# The formation energy, mean nearest-neighbour distance and density of crystals that contain niobium

Here we compare 17 crystals that contain niobium. For each, the table gives the formation energy, mean nearest-neighbour distance and density. These were calculated with PBEsol, using VASP.

```
crystal             formation energy (eV/atom)  mean nearest-neighbour distance (Å)  density (g/cm³)
Zr2NbSiO8 (P-4m2)                       −2.825                                1.975              5.7
La2Nb2O9 (C2/m)                         −2.839                                2.001              5.3
Ta2NbV3C6 (P-6)                         −0.020                                2.037              8.5
TiNb2Mo3N6 (P3m1)                       −1.010                                2.161              8.4
Sr3ZrNb2O9 (P-3m1)                      −3.094                                2.182              5.7
Ta3Nb3CN5 (Cm)                          −1.216                                2.186             11.9
Ta2NbW2C5 (R-3m)                        −0.320                                2.189             13.7
Nb6WC2O5 (P3m1)                         −1.241                                2.201              8.5
Hf2TaNbN4 (P-6m2)                       −1.609                                2.206             13.1
NbFe6Si6 (P6/mmm)                       −0.547                                2.390              6.5
NbS (I4_1md)                            −1.103                                2.490              6.9
ZrNb2IrSi4 (Pm)                         −0.611                                2.515              7.9
LiNbP2 (R-3m)                           −0.595                                2.534              4.1
NbVWSi6 (Fmm2)                          −0.507                                2.587              6.8
Nb3Zn (Pmm2)                             0.135                                2.649              8.5
Ti9Nb (P-6m2)                            0.033                                2.835              5.2
MgNb3 (Cu3Au type)                       0.292                                2.931              7.1
```

Crystals with a larger mean nearest-neighbour distance mostly have a higher formation energy as well. This is a tendency, not a strict rule. One exception is NbS against Ta2NbV3C6. NbS has the larger mean nearest-neighbour distance (2.490 Å against 2.037 Å). Yet its formation energy is lower: −1.103 eV/atom against −0.020 eV/atom. We see the same break with Hf2TaNbN4 and TiNb2Mo3N6. For Hf2TaNbN4, the mean nearest-neighbour distance is 2.206 Å. For TiNb2Mo3N6, it is 2.161 Å. So Hf2TaNbN4 has the larger mean nearest-neighbour distance of the two. Still, its formation energy is lower: −1.609 eV/atom for Hf2TaNbN4 and −1.010 eV/atom for TiNb2Mo3N6.

Not every crystal in this list is known to be makeable. Calculations of this kind do not settle that. A few exist only on paper.